## Computed electron affinity, ionisation energy and minimum direct gap of sheets that contain selenium

Below are 6 sheets that contain selenium with their electron affinity, ionisation energy and minimum direct gap. All values are calculated: HSEsol, run in VASP. I relaxed all crystal structures with rev-vdW-DF2 before these calculations.

```
crystal       form  electron affinity (eV)  ionisation energy (eV)  minimum direct gap (eV)
PtSnSe4   2 layers                    4.78                   6.006                     1.38
MgIn2Se4  2 layers                    4.66                   5.967                     1.32
Mo2Te3Se  2 layers                    3.67                   5.006                     1.55
W2SeS3    2 layers                    3.56                   5.404                     2.21
SnSe      2 layers                    3.53                   4.747                     1.43
PbSe      4 layers                    3.53                   4.879                     1.36
```

The electron affinity and the minimum direct gap show no clear connection here. For W2SeS3 and SnSe the electron affinity is almost equal (3.56 eV, 3.53 eV). Their minimum direct gaps differ clearly, 2.21 eV and 1.43 eV.